For 12 crystals of space group I4_1/amd, the formation energy and volume per atom were calculated with GPAW 26.7.0 at the r2SCAN level. The results are given in the table.

| crystal | formation energy (eV/atom) | volume per atom (Å³) |
|---|---|---|
| TaMo | −0.088 | 16.7 |
| LuVSe4 | −1.118 | 26.8 |
| BaAu2O2 | −1.216 | 19.4 |
| TiS2 | −1.366 | 20.1 |
| LuVS4 | −1.393 | 23.1 |
| BaCu2O2 | −1.454 | 16.6 |
| YVS4 | −1.473 | 24.1 |
| SrCu2O2 | −1.499 | 14.6 |
| CdFe2O4 | −1.499 | 11.9 |
| CaCu2O2 | −1.511 | 13.1 |
| HfSnO4 | −2.570 | 12.9 |
| LuVO4 | −3.226 | 12.8 |

Crystals with a larger volume per atom tend to have a higher formation energy as well. A departure from this tendency is seen for YVS4 and TaMo. Although the volume per atom of YVS4 (24.1 Å³) is larger than that of TaMo (16.7 Å³), its formation energy is lower, at −1.473 eV/atom against −0.088 eV/atom. When the crystals are divided according to whether they contain oxygen, mean volumes per atom of 14.5 Å³ (for the 7 that do) and 22.2 Å³ (for the others) are found.